For 11 films that contain palladium, the surface energy and mean nearest-neighbour distance given below were obtained from PET-OMat-S calculations carried out in UPET.

| crystal | crystal structure | film | surface energy (J/m²) | mean nearest-neighbour distance (Å) |
|---|---|---|---|---|
| Co6Pd(100) | C2/m | 7.8 Å | 2.5 | 2.38 |
| Ni5Pd2(100) | C2/m | 12.0 Å | 2.2 | 2.50 |
| VPd3(100) | I4/mmm | 7.6 Å | 1.8 | 2.64 |
| MnCoPd2(110) | Pmmm | 4.4 Å | 1.4 | 2.55 |
| PdPt5Si3(100) | C2 | 18.4 Å | 1.3 | 2.45 |
| AlPd(110) | CsCl type | 10.8 Å | 1.1 | 2.61 |
| NiAg2Pd(110) | Pmmm | 6.9 Å | 1.0 | 2.65 |
| PdSn(010) | Pnma | 7.8 Å | 0.9 | 2.68 |
| NaPd3(100) | I4/mmm | 7.9 Å | 0.8 | 2.76 |
| PdPt3Bi8(0001) | R-3 | 7.8 Å | 0.6 | 2.83 |
| AuPdSn8(100) | C222 | 6.6 Å | 0.4 | 2.80 |

Surface energy and mean nearest-neighbour distance are negatively correlated in this set: crystals whose surface energy is higher mostly have a smaller mean nearest-neighbour distance. VPd3(100) and PdPt5Si3(100) run counter to this tendency. With 1.8 J/m², VPd3(100) has a higher surface energy than PdPt5Si3(100) with 1.3 J/m², but a larger mean nearest-neighbour distance: 2.64 Å compared with 2.45 Å. Co6Pd(100) and AuPdSn8(100) mark the two ends of the surface energy range, at 2.5 J/m² and 0.4 J/m² respectively.